This table gives work function and density of states near the Fermi level for 7 films that contain ruthenium. Calculations done in CP2K at the optB88-vdW level. Before these runs, all structures were relaxed with PBEsol.

```
crystal          crystal structure    film  work function (eV)  DOS within 0.2 eV of the Fermi level (states/eV per atom)
RhRu2(001)                    Cmcm   4.3 Å               5.303                                                       1.43
GaRu3(0001)               P6_3/mmc   4.3 Å               5.074                                                       1.16
RuMoN2(11-20)             P6_3/mmc   4.3 Å               4.688                                                       0.80
SrHfRu4Si4(010)               C2/m   6.2 Å               4.404                                                       0.64
AlRu3(010)                    Immm   4.3 Å               4.947                                                       1.09
Ru3Re(0001)               P6_3/mmc   8.6 Å               5.229                                                       1.19
Al4CuRu(100)                  I422  11.9 Å               4.350                                                       0.49
```

Work function and density of states near the Fermi level give exactly the same ranking in this table. Largest value of work function is for RhRu2(001) (5.303 eV). Smallest is for Al4CuRu(100) (4.350 eV).